For 11 crystals of space group Pm that contain germanium the table gives density and mean nearest-neighbour distance. The numbers were calculated with PBEsol, run in VASP 6.6.1. The mean atomic mass column comes from the formula alone, not from the calculations.

| crystal | density (g/cm³) | mean atomic mass (u) | mean nearest-neighbour distance (Å) |
|---|---|---|---|
| Co3NiSi2Ge2 | 7.5 | 54.6 | 2.280 |
| PtIrSiGe | 13.4 | 122.0 | 2.437 |
| Ni2Mo2SiGe3 | 8.0 | 69.4 | 2.391 |
| NiIrSiGe | 10.7 | 87.9 | 2.351 |
| Zr4GeP7 | 5.5 | 54.5 | 2.589 |
| Si5Ge3PbC3 | 5.2 | 50.1 | 2.067 |
| NiPd3Pt2Ge3 | 12.6 | 109.6 | 2.445 |
| PdIrSiGe | 11.1 | 99.8 | 2.439 |
| Ni2Pt2SiGe3 | 10.9 | 94.2 | 2.376 |
| Co2NiPdSi3Ge | 7.2 | 55.0 | 2.296 |
| Ge11Sn5 | 5.5 | 87.0 | 2.516 |

Crystals with a higher density tend to have a higher mean atomic mass as well, though not in every case. Compare Co3NiSi2Ge2 and Ge11Sn5. The density of Co3NiSi2Ge2 is higher (7.5 g/cm³ against 5.5 g/cm³), but its mean atomic mass is lower (54.6 u against 87.0 u). Ge11Sn5 is less dense than Co3NiSi2Ge2 despite its heavier atoms because they take up more room, 26.37 Å³ per atom against 12.16 Å³. Density is mean atomic mass divided by volume per atom, so the larger volume explains it. Here only one element changes, down a group, and the density rises every time: NiIrSiGe 10.7 g/cm³, PdIrSiGe 11.1 g/cm³, PtIrSiGe 13.4 g/cm³.